# Transverse speed of sound and Poisson's ratio in crystals that contain caesium

This table gives calculated values of the transverse speed of sound and Poisson's ratio for 8 crystals that contain caesium. The calculations were carried out with PET-OMat-S in UPET.

| crystal | structure | transverse speed of sound (km/s) | Poisson's ratio |
|---|---|---|---|
| Cs4SnPb3I12 | Pm | 0.953 | 0.295 |
| Cs2SnPbI6 | Pmn2_1 | 0.972 | 0.294 |
| CsCdI2Cl | Pmmm | 1.341 | 0.306 |
| CsPbCl3 | cubic perovskite | 1.545 | 0.313 |
| Cs2NaInF6 | Fm-3m | 1.916 | 0.279 |
| Cs2RbGa9 | I-4m2 | 2.060 | 0.200 |
| Cs4MnNi3F12 | R-3m | 2.178 | 0.292 |
| CsCaF3 | cubic perovskite | 2.611 | 0.259 |

The Poisson's ratio and the transverse speed of sound tend to move in opposite directions: most crystals with a higher Poisson's ratio have a lower transverse speed of sound. Not every pair follows this rule. With 0.313 against 0.295, CsPbCl3 has a higher Poisson's ratio than Cs4SnPb3I12, but its transverse speed of sound is higher: 1.545 km/s compared with 0.953 km/s. Little separates Cs4SnPb3I12 and Cs4MnNi3F12 in Poisson's ratio (0.295 and 0.292), but their transverse speed of sound clearly differs, at 0.953 km/s and 2.178 km/s respectively.